# Log entry, crystals with the half-Heusler structure: Young's modulus, elastic constant C11 and lattice parameter a

For this entry we calculated the Young's modulus, elastic constant C11 and lattice parameter a of 11 crystals with the half-Heusler structure, using PBE as implemented in VASP.

```
crystal  Young's modulus (GPa)  C11 (GPa)  a (Å)
TaFeSb                     228     326.94   5.95
VCoSi                      267     319.65   5.42
NbFeSb                     208     311.86   5.95
VFeSb                      160     282.92   5.79
HfPtSi                     174     227.62   6.10
ScPtSb                     139     171.00   6.39
AlCuPt                      20     136.52   5.87
YPdBi                       96     123.98   6.73
GaInPt                      60     122.35   6.27
DyPtBi                      80     116.18   6.78
YCdPd                       51     107.49   6.68
```

No crystal in the table has an elastic constant C11 above that of TaFeSb (326.94 GPa) or below that of YCdPd (107.49 GPa). Where the elastic constant C11 is higher, the Young's modulus is usually higher too. An exception to watch for is AlCuPt. Its elastic constant C11 of 136.52 GPa is above the 116.18 GPa of DyPtBi, and still its Young's modulus (20 GPa) is lower than that of DyPtBi (80 GPa). Look at VFeSb 282.92 GPa, NbFeSb 311.86 GPa, TaFeSb 326.94 GPa. One element is swapped for the next one down its group each time, and the elastic constant C11 increases at every step.